The table lists the density and volume per atom of 9 crystals that contain iron, calculated with PBE in GPAW. The mean atomic mass comes from the formula alone, not from the calculations.

```
crystal        structure  density (g/cm³)  mean atomic mass (u)  volume per atom (Å³)
Sc3ZrHf2FeTe2       Amm2              7.8                    99                  21.2
FeBi                Cmcm             10.6                   132                  20.7
FeMo3              Fm-3m              9.6                    86                  14.8
Fe5Pt3             Im-3m             13.0                   108                  13.8
Fe6As2P              P-6              7.8                    57                  12.2
MnFe2Ni8Pt          P4mm              9.8                    69                  11.7
Fe2CoNi             Cmcm              8.2                    57                  11.6
Fe2NiSi            F-43m              7.3                    50                  11.3
Fe5GeB2           I4/mcm              7.5                    47                  10.3
```

A higher mean atomic mass generally goes with a higher density. An exception: Sc3ZrHf2FeTe2, with a higher mean atomic mass than MnFe2Ni8Pt (99 u against 69 u), has a density of 7.8 g/cm³, which is lower than the 9.8 g/cm³ of MnFe2Ni8Pt. The lower density of Sc3ZrHf2FeTe2 comes from the room its atoms occupy (21.2 Å³ per atom, against 11.7 Å³ for MnFe2Ni8Pt). Its mean atomic mass is higher, but density is mean atomic mass divided by volume per atom, and here the volume ratio is the greater.